## Calculated density and volume per atom of crystals of two elements

The table below lists the density and volume per atom of 6 crystals of two elements, as calculated with PBE in Quantum ESPRESSO. The mean atomic mass did not come from the calculations. It was obtained directly from the formula of each crystal.

<table>
<tr><th>crystal</th><th>mean atomic mass (u)</th><th>density (g/cm³)</th><th>volume per atom (Å³)</th></tr>
<tr><td>LiBr (rock salt)</td><td>43.42</td><td>3.46</td><td>20.81</td></tr>
<tr><td>ScB (CsCl type)</td><td>27.88</td><td>3.55</td><td>13.04</td></tr>
<tr><td>SnS (zinc blende)</td><td>75.38</td><td>3.60</td><td>34.81</td></tr>
<tr><td>TiSi (Cmmm)</td><td>37.98</td><td>4.31</td><td>14.63</td></tr>
<tr><td>TiB2 (P6/mmm)</td><td>23.16</td><td>4.50</td><td>8.55</td></tr>
<tr><td>CoO (I4/mmm)</td><td>37.47</td><td>6.49</td><td>9.58</td></tr>
</table>

The mean atomic mass and the volume per atom generally rose together: a higher mean atomic mass mostly went with a larger volume per atom. One exception was CoO, whose mean atomic mass of 37.47 u was higher than the 27.88 u of ScB, while its volume per atom, 9.58 Å³, was smaller than that of ScB, 13.04 Å³. No crystal in the table exceeded SnS in volume per atom (34.81 Å³), and none fell below TiB2 (8.55 Å³).